## Computed change in volume per atom, density of states near the Fermi level and distance to the site's neighbours, point defects in crystals that contain tin

Entries: 16 point defects in crystals that contain tin. Columns: change in volume per atom, density of states near the Fermi level and distance to the site's neighbours, as calculated with r2SCAN in the unnamed plane-wave code.

| crystal | crystal structure | defect | change in volume (%) | DOS within 0.4 eV of the Fermi level (states/eV per atom) | mean distance to neighbours (Å) |
|---|---|---|---|---|---|
| SiGe3Sn2 | P3m1 | 25% In | −0.333 | 0.166 | 2.650 |
| Si5Ge3Sn6 | Cm | 16.7% Sb | 0.473 | 0.231 | 2.791 |
| ZrTiSn2 | Pmn2_1 | In-doped, cell of 32 atoms | 0.045 | 0.493 | 3.024 |
| Sn4As3 | R-3m | Sb-doped, cell of 28 atoms | 1.477 | 0.308 | 3.016 |
| Si3GeSn2C4 | R3m | P-doped, cell of 30 atoms | 3.604 | 0.130 | 2.380 |
| Sr2RuSnO6 | I4/m | Pb-doped, cell of 40 atoms | 1.717 | 0.207 | 2.200 |
| Sn | diamond | B-doped, cell of 32 atoms | −4.196 | 0.102 | 2.346 |
| Ge2Sn2C | Cm | 25% In | −1.238 | 0.116 | 2.251 |
| CuSn | NiAs type | Pt-doped, cell of 32 atoms | 0.573 | 0.299 | 2.692 |
| Au5Sn | R32 | Y-doped, cell of 24 atoms | 0.800 | 0.296 | 2.987 |
| Si3Ge3Sn2C2 | R3m | Al-doped, cell of 30 atoms | −2.529 | 0.117 | 1.968 |
| GeSn | P3m1 | 6.25% Bi | 1.293 | 0.155 | 2.834 |
| ZnNiSn2 | P-3m1 | 25% Ag, −2% biaxial strain in the (0001) plane | 1.955 | 0.373 | 2.794 |
| Rh2Sn | Pnma | 25% In | −0.247 | 0.682 | 2.759 |
| Na6ZnSn2 | C2/m | 25% Sb | −0.879 | 0.200 | 2.619 |
| Si3GeSn4 | R3m | 25% In, +1% biaxial strain in the (0001) plane | 1.985 | 0.208 | 2.799 |

Rh2Sn with 25% In has the highest density of states near the Fermi level (0.682 states/eV per atom), B-doped Sn the lowest (0.102 states/eV per atom). As a rule, though not without exceptions, a crystal with a larger distance to the site's neighbours also has a higher density of states near the Fermi level. Y-doped Au5Sn and Rh2Sn with 25% In run against this: Y-doped Au5Sn has the larger distance to the site's neighbours (2.987 Å against 2.759 Å), yet its density of states near the Fermi level is lower, 0.296 states/eV per atom against 0.682 states/eV per atom. Si5Ge3Sn6 with 16.7% Sb (distance to the site's neighbours 2.791 Å, density of states near the Fermi level 0.231 states/eV per atom) and Rh2Sn with 25% In (distance to the site's neighbours 2.759 Å, density of states near the Fermi level 0.682 states/eV per atom) match in distance to the site's neighbours but not in density of states near the Fermi level.